# Comparison of crystals of space group Fm-3m that contain oxygen by minimum direct gaps

The table lists minimum direct gaps for 15 crystals of space group Fm-3m that contain oxygen, calculated with TASK in GPAW. All structures were relaxed with PBEsol before these calculations. Unlike the other values, the mean atomic mass follows directly from the formula.

```
crystal    minimum direct gap (eV)  mean atomic mass (u)
Ba2TaBiO6                      3.5                 76.06
Ca2ZrTiO6                      3.5                 31.52
Sr2HfTiO6                      3.5                 49.76
Sr2ZrTiO6                      3.4                 41.03
Ba2ZrTiO6                      3.3                 50.97
Ba2TiSnO6                      3.9                 53.72
SrTi2PbO6                      2.8                 48.65
BaSrTi2O6                      2.6                 41.67
Ba2HfTiO6                      3.4                 59.70
Ba2CdWO6                       4.1                 66.69
RbLiTa2O6                      3.2                 55.03
HfTiPb2O6                      3.5                 73.68
Mg2HfTiO6                      3.8                 37.10
ZrTiPb2O6                      3.4                 64.95
Ba2TiPbO6                      2.3                 62.57
```

Sorted by mean atomic mass, the crystals show no clear pattern in minimum direct gap. Down one group, the minimum direct gap falls at each step: Ca2ZrTiO6 3.5 eV, Sr2ZrTiO6 3.4 eV, Ba2ZrTiO6 3.3 eV.